**The ionisation energy and band gap of films that contain oxygen**

Calculations with GPAW at the PBE0@PBE level furnish the ionisation energy and band gap of the 15 films that contain oxygen collected in the following table. The calculations start from structures that had been relaxed with r2SCAN.

```json
[
  {"crystal": "LaSO(110)", "crystal structure": "Cmce", "film": "5.4 Å", "ionisation energy (eV)": 5.1, "band gap (eV)": 4.072},
  {"crystal": "Y2O3(010)", "crystal structure": "Pccn", "film": "12.1 Å", "ionisation energy (eV)": 5.7, "band gap (eV)": 4.510},
  {"crystal": "La2SO2(10-11)", "crystal structure": "P-3m1", "film": "6.2 Å", "ionisation energy (eV)": 5.8, "band gap (eV)": 5.109},
  {"crystal": "MgO(001)", "crystal structure": "rock salt", "film": "8.4 Å", "ionisation energy (eV)": 6.9, "band gap (eV)": 5.861},
  {"crystal": "Ta2O5(010)", "crystal structure": "Cmmm", "film": "6.5 Å", "ionisation energy (eV)": 7.2, "band gap (eV)": 4.452},
  {"crystal": "BaZrO3(100)", "crystal structure": "I4/mcm", "film": "11.9 Å", "ionisation energy (eV)": 7.4, "band gap (eV)": 6.057},
  {"crystal": "ZnO(110)", "crystal structure": "zinc blende", "film": "9.7 Å", "ionisation energy (eV)": 7.8, "band gap (eV)": 3.521},
  {"crystal": "NaNO2(010)", "crystal structure": "Imm2", "film": "8.1 Å", "ionisation energy (eV)": 7.9, "band gap (eV)": 4.538},
  {"crystal": "NaNbO3(11-20)", "crystal structure": "R3c", "film": "11.0 Å", "ionisation energy (eV)": 8.0, "band gap (eV)": 5.194},
  {"crystal": "In2O3(010)", "crystal structure": "Pbcn", "film": "11.0 Å", "ionisation energy (eV)": 8.0, "band gap (eV)": 2.330},
  {"crystal": "RbBrO3(11-20)", "crystal structure": "R3m", "film": "6.1 Å", "ionisation energy (eV)": 8.1, "band gap (eV)": 6.846},
  {"crystal": "LaTaO4(010)", "crystal structure": "P2/c", "film": "11.3 Å", "ionisation energy (eV)": 8.3, "band gap (eV)": 6.742},
  {"crystal": "CsClO4(001)", "crystal structure": "F-43m", "film": "12.1 Å", "ionisation energy (eV)": 8.7, "band gap (eV)": 8.071},
  {"crystal": "SiO2(0001)", "crystal structure": "P3_221", "film": "10.9 Å", "ionisation energy (eV)": 10.1, "band gap (eV)": 6.546},
  {"crystal": "SiGeO4(100)", "crystal structure": "P2_1", "film": "4.3 Å", "ionisation energy (eV)": 10.1, "band gap (eV)": 7.043}
]
```

A higher ionisation energy tends to accompany a larger band gap in this table. The tendency does not hold for In2O3(010) and La2SO2(10-11). Although the ionisation energy of In2O3(010) is higher (8.0 eV as against 5.8 eV), its band gap of 2.330 eV is smaller than the 5.109 eV of La2SO2(10-11).

If one separates the 3 crystals that contain lanthanum from the others, the mean ionisation energy is 6.4 eV in the first group and 8.0 eV in the second. Consider In2O3(010) and RbBrO3(11-20). Their ionisation energies are nearly equal, 8.0 eV against 8.1 eV, whereas their band gaps, 2.330 eV against 6.846 eV, are not.